## Electron affinity, ionisation energy and minimum direct gap for a set of films that contain aluminium

Shown below are 13 films that contain aluminium with their electron affinity, ionisation energy and minimum direct gap. All values were calculated with MS2 using VASP. The crystal structures had been relaxed with PBE before these calculations.

```
crystal          crystal structure                     film  electron affinity (eV)  ionisation energy (eV)  minimum direct gap (eV)
AlBiO3(11-20)                  R3c                   10.8 Å                   3.404                    5.82                      2.5
AlGa2As3(11-20)               P3m1                    8.1 Å                   4.032                    5.33                      1.6
Sc2AlN3(10-10)               P-3m1                   13.4 Å                   2.942                    3.96                      1.1
Al5As4P(11-20)                 R3m                    6.0 Å                   5.043                    5.61                      0.6
Al2GaSbAs2(010)                  –  12 Å, Sb at the surface                   4.029                    4.83                      1.2
Al2B5N7(110)                     –   9 Å, Al at the surface                   2.515                    2.94                      0.4
AlSb(110)              zinc blende                   13.2 Å                   4.160                    5.12                      1.6
Al2GaAs2P(010)                   –   12 Å, P at the surface                   4.145                    5.47                      1.9
Al2GaAs3(010)                    –  12 Å, As at the surface                   4.082                    5.40                      1.9
Al2O3(100)                    C2/m                   17.4 Å                   2.374                    7.00                      4.9
AlGaIn2As4(010)                 Cm                    8.4 Å                   3.903                    5.24                      1.4
AlN(10-10)                wurtzite                   10.9 Å                   2.872                    5.71                      2.9
ScAlO3(001)                   Pnma                    9.9 Å                   2.631                    6.47                      3.9
```

On the whole, the minimum direct gap and the ionisation energy rise together: where the minimum direct gap is larger, the ionisation energy is mostly higher too. The trend does not hold everywhere. Compared with Al5As4P(11-20), AlSb(110) has a larger minimum direct gap (1.6 eV against 0.6 eV), but its ionisation energy is lower (5.12 eV against 5.61 eV).